For 7 crystals of space group P-43m that contain silicon we calculated the Young's modulus, band gap and lattice parameter a with PBEsol, using Quantum ESPRESSO, and collected the results in the table below.

```json
[
  {"crystal": "Si7Ge", "Young's modulus (GPa)": 148, "band gap (eV)": 0.281, "a (Å)": 5.458},
  {"crystal": "Ti3SiC4", "Young's modulus (GPa)": 130, "band gap (eV)": 0.646, "a (Å)": 4.609},
  {"crystal": "Hf3TiNi4Si4", "Young's modulus (GPa)": 238, "band gap (eV)": 0.717, "a (Å)": 5.688},
  {"crystal": "HfTi3Ni4Si4", "Young's modulus (GPa)": 246, "band gap (eV)": 0.756, "a (Å)": 5.578},
  {"crystal": "Si3C5", "Young's modulus (GPa)": 510, "band gap (eV)": 1.235, "a (Å)": 4.178},
  {"crystal": "TiSi3C4", "Young's modulus (GPa)": 278, "band gap (eV)": 1.817, "a (Å)": 4.443},
  {"crystal": "SiC7", "Young's modulus (GPa)": 776, "band gap (eV)": 2.526, "a (Å)": 3.789}
]
```

As a rule, the band gap is larger where the Young's modulus is higher. This is a tendency, not a strict law. Si7Ge and Ti3SiC4 are an example where the tendency fails: the Young's modulus of Si7Ge is higher (148 GPa against 130 GPa), and still its band gap, 0.281 eV, is smaller than the 0.646 eV found for Ti3SiC4. Averaging the Young's modulus over the 4 crystals that contain titanium gives 223 GPa. The same average over the other crystals gives 478 GPa.

Keep in mind that PBEsol usually gives band gaps below the measured ones.